## Results for crystals of the Cu3Au type that contain rhodium: Fermi velocity, lattice parameter a and maximum zone-centre phonon frequency without LO shift

We calculated the Fermi velocity, lattice parameter a and maximum zone-centre phonon frequency without LO shift of 6 crystals of the Cu3Au type that contain rhodium with r2SCAN, using VASP. The results are collected in the table.

```
crystal  mean Fermi velocity (×10⁵ m/s)  a (Å)  max. phonon at Γ, no LO shift (cm⁻¹)
ThRh3                              4.62   4.11                                   174
HfRh3                              4.71   3.91                                   210
Pt3Rh                              3.58   3.91                                   203
AuRh3                              2.90   3.89                                   207
TaRh3                              5.55   3.87                                   228
NbRh3                              5.49   3.87                                   220
```

There was a general trend in the table for the maximum zone-centre phonon frequency without LO shift to be higher when the Fermi velocity was higher. The trend did not hold for ThRh3 and AuRh3: ThRh3 had the higher Fermi velocity (4.62 ×10⁵ m/s, against 2.90 ×10⁵ m/s for AuRh3), but its maximum zone-centre phonon frequency without LO shift, 174 cm⁻¹, was lower than that of AuRh3, 207 cm⁻¹.

The Fermi velocity was highest for TaRh3 (5.55 ×10⁵ m/s) and lowest for AuRh3 (2.90 ×10⁵ m/s). Although their Fermi velocities were close, 4.62 ×10⁵ m/s for ThRh3 and 4.71 ×10⁵ m/s for HfRh3, the maximum zone-centre phonon frequency without LO shift differed clearly: 174 cm⁻¹ against 210 cm⁻¹.